Band gap and electron affinity of films that contain oxygen

The following 13 films that contain oxygen were calculated with LDA in SIESTA, and the table reports their band gap and electron affinity. The geometries were taken from an earlier relaxation performed with PBEsol.

```
crystal           crystal structure    film  band gap (eV)  electron affinity (eV)
TaNbAg2O6(11-20)                R-3   5.5 Å           2.27                     3.7
AuBiO3(010)                    Ama2   6.6 Å           1.01                     4.7
SiGeN2O(010)                     Cc   8.5 Å           2.34                     4.4
Y2Hf2O7(010)                   C2/m   4.7 Å           3.29                     1.9
ZrO2(100)                  P4_2/nmc   7.2 Å           3.35                     2.8
Li3SbO4(100)                 I4/mmm  10.4 Å           1.58                     4.5
WO3(100)                     P4/ncc  13.2 Å           0.98                     7.7
MgAlGaO4(11-20)                 R3m   7.9 Å           2.46                     3.6
Ba2PbO4(001)                 I4/mmm   6.6 Å           1.70                     1.8
MgSiO3(100)                    C2/m  15.5 Å           3.11                     3.7
HfPbO3(001)                    Pnma   8.7 Å           1.89                     3.7
ZrTiO4(001)                    P2/c  10.2 Å           2.22                     3.9
ZrHfO4(010)                  P2_1/m   7.1 Å           3.41                     2.6
```

Among the crystals listed, ZrHfO4(010) has the largest band gap, at 3.41 eV, while WO3(100) has the smallest, at 0.98 eV. Taken as a whole, the entries with a larger band gap show a smaller electron affinity in most cases. The trend does not hold for MgSiO3(100) and Ba2PbO4(001). Although the band gap of MgSiO3(100) is larger (3.11 eV compared with 1.70 eV), its electron affinity of 3.7 eV is larger than the 1.8 eV of Ba2PbO4(001). The 3 crystals that contain zirconium have a mean band gap of 2.99 eV, compared with 2.06 eV for the others.